Elastic constant C44, elastic constant C11, volume per atom and elastic constant C12 for crystals that contain molybdenum

6 crystals that contain molybdenum are listed below with their elastic constant C44, elastic constant C11, volume per atom and elastic constant C12. All values were calculated with PBEsol in VASP 6.6.1.

```
crystal             structure  C44 (GPa)  C11 (GPa)  volume per atom (Å³)  C12 (GPa)
ZrNb2MoN4               P-3m1     235.51      497.6                  10.8        204
SrMoO3       cubic perovskite      64.58      367.0                  12.4        119
AlFeMo                   I4mm     160.15      348.9                  12.9        126
Co2NiMo2Si4              P3m1      58.62      268.9                  13.4        179
CsMoF3       cubic perovskite      16.28      150.3                  15.7         59
TiMoGe                   P3m1      41.84      197.2                  16.1        124
```

A higher elastic constant C11 mostly goes with a smaller volume per atom in this table. TiMoGe has a higher elastic constant C11 than CsMoF3 (197.2 GPa against 150.3 GPa). Its volume per atom is nevertheless larger: 16.1 Å³ against 15.7 Å³. Of all entries, TiMoGe shows the largest volume per atom (16.1 Å³) and ZrNb2MoN4 the smallest volume per atom (10.8 Å³).